## Computed formation energy and band gap for crystals that contain fluorine

Below are 17 crystals that contain fluorine. Their formation energy and band gap were calculated with PBE. The program was VASP. The mean atomic mass was not calculated. It is taken from the formula.

```json
[
  {"crystal": "KNaCoF4 (I4mm)", "mean atomic mass (u)": 28.14, "formation energy (eV/atom)": -2.28, "band gap (eV)": 0.0},
  {"crystal": "BaBIF4 (F-43m)", "mean atomic mass (u)": 50.15, "formation energy (eV/atom)": -2.83, "band gap (eV)": 4.9},
  {"crystal": "PbBIF4 (F-43m)", "mean atomic mass (u)": 60.13, "formation energy (eV/atom)": -2.20, "band gap (eV)": 2.5},
  {"crystal": "RbAgF3 (I4/mcm)", "mean atomic mass (u)": 50.07, "formation energy (eV/atom)": -1.88, "band gap (eV)": 0.0},
  {"crystal": "Cs2TlMoF6 (Fm-3m)", "mean atomic mass (u)": 68.01, "formation energy (eV/atom)": -2.44, "band gap (eV)": 1.8},
  {"crystal": "Ba2Rh2N3F3 (Fmm2)", "mean atomic mass (u)": 57.95, "formation energy (eV/atom)": -1.24, "band gap (eV)": 0.0},
  {"crystal": "Ru2Pb2N3F3 (Fmm2)", "mean atomic mass (u)": 71.56, "formation energy (eV/atom)": -0.54, "band gap (eV)": 0.0},
  {"crystal": "Sb2AsPF (C2/m)", "mean atomic mass (u)": 73.68, "formation energy (eV/atom)": -0.46, "band gap (eV)": 0.0},
  {"crystal": "Cs2CuF4 (I4/mmm)", "mean atomic mass (u)": 57.91, "formation energy (eV/atom)": -2.25, "band gap (eV)": 0.0},
  {"crystal": "Cs4NF (C2/m)", "mean atomic mass (u)": 94.11, "formation energy (eV/atom)": -0.57, "band gap (eV)": 0.0},
  {"crystal": "Zn4S5F3 (Imm2)", "mean atomic mass (u)": 39.90, "formation energy (eV/atom)": -0.75, "band gap (eV)": 0.0},
  {"crystal": "SnPb3F10 (Pmmm)", "mean atomic mass (u)": 66.45, "formation energy (eV/atom)": -2.30, "band gap (eV)": 2.3},
  {"crystal": "Cs2AgPdF6 (Fm-3m)", "mean atomic mass (u)": 59.41, "formation energy (eV/atom)": -1.91, "band gap (eV)": 0.0},
  {"crystal": "K2TaCl2F4 (P4/mmm)", "mean atomic mass (u)": 45.12, "formation energy (eV/atom)": -2.13, "band gap (eV)": 0.0},
  {"crystal": "BiF3 (Pnma)", "mean atomic mass (u)": 66.49, "formation energy (eV/atom)": -2.44, "band gap (eV)": 4.6},
  {"crystal": "ScAuF4 (R-3m)", "mean atomic mass (u)": 52.99, "formation energy (eV/atom)": -2.57, "band gap (eV)": 0.6},
  {"crystal": "CsNaF2 (P4/mmm)", "mean atomic mass (u)": 48.47, "formation energy (eV/atom)": -2.46, "band gap (eV)": 3.9}
]
```

The formation energy ranges from -2.83 eV/atom for BaBIF4 to -0.46 eV/atom for Sb2AsPF. As a rule, a larger band gap goes with a lower formation energy in this table. An exception is PbBIF4. Its band gap of 2.5 eV is larger than the 0.6 eV of ScAuF4. Its formation energy of -2.20 eV/atom is higher than the -2.57 eV/atom of ScAuF4. Split the table into two groups. The 3 crystals that contain nitrogen have a mean formation energy of -0.78 eV/atom. The rest have a mean of -2.06 eV/atom.